Computed elastic constant C33, density and shear modulus of crystals of four elements

The table lists 7 crystals of four elements. For each, it gives the elastic constant C33, density and shear modulus. The values were calculated with PET-OMAD-S in UPET 0.3.1.

```
crystal	structure	C33 (GPa)	density (g/cm³)	shear modulus (GPa)
KNaPdH4	I-4m2	42	2.6	8.62
Al6SbAs4P	R3	135	3.6	34.85
Al2InSbP2	I-4m2	92	3.9	31.45
MgZnSi2O6	R3	321	4.5	101.37
Cd4HgSeS4	I-4m2	68	5.6	15.42
Sc3Ga3WO12	R3	310	5.8	46.26
Zr2Pd12Si3Ge	P-6	203	10.1	39.58
```

The shear modulus ranged from 8.62 GPa for KNaPdH4 to 101.37 GPa for MgZnSi2O6. Sorted by shear modulus, the crystals stood in exactly the same order as sorted by elastic constant C33. There was no exception.